**Films with (001) faces that contain fluorine: electron affinity, minimum direct gap and ionisation energy**

For 10 films with (001) faces that contain fluorine, I give the electron affinity, minimum direct gap and ionisation energy below. These are calculated values, obtained with HSE06@PBE as implemented in GPAW 26.7.0. The crystal structures were relaxed beforehand with r2SCAN.

| crystal | crystal structure | film | electron affinity (eV) | minimum direct gap (eV) | ionisation energy (eV) |
|---|---|---|---|---|---|
| Cs3HF2(001) | Immm | 12.8 Å | 0.6 | 3.9 | 3.91 |
| RbF(001) | rock salt | 14.4 Å | 0.6 | 6.9 | 7.46 |
| PbF2(001) | P4_12_12 | 12.1 Å | 2.0 | 5.6 | 7.49 |
| NaF(001) | rock salt | 11.4 Å | 0.8 | 7.8 | 8.63 |
| MgF2(001) | rutile | 4.5 Å | 1.6 | 7.9 | 9.36 |
| NaMgF3(001) | Pnma | 5.3 Å | 1.7 | 7.8 | 9.59 |
| ZnF2(001) | rutile | 4.7 Å | 3.5 | 6.4 | 9.70 |
| CaZnF4(001) | I4_1/a | 11.0 Å | 2.8 | 7.5 | 10.30 |
| NaBF4(001) | Cmcm | 3.4 Å | 1.3 | 9.9 | 10.95 |
| NaBiF6(001) | Fm-3m | 8.6 Å | 6.5 | 5.4 | 11.92 |

On the whole, the electron affinity follows the ionisation energy: a higher ionisation energy mostly comes with a larger electron affinity. I note an exception in NaBF4(001) and PbF2(001). The ionisation energy is 10.95 eV for NaBF4(001) and 7.49 eV for PbF2(001), and the electron affinity is 1.3 eV and 2.0 eV, so the electron affinity of NaBF4(001) is smaller.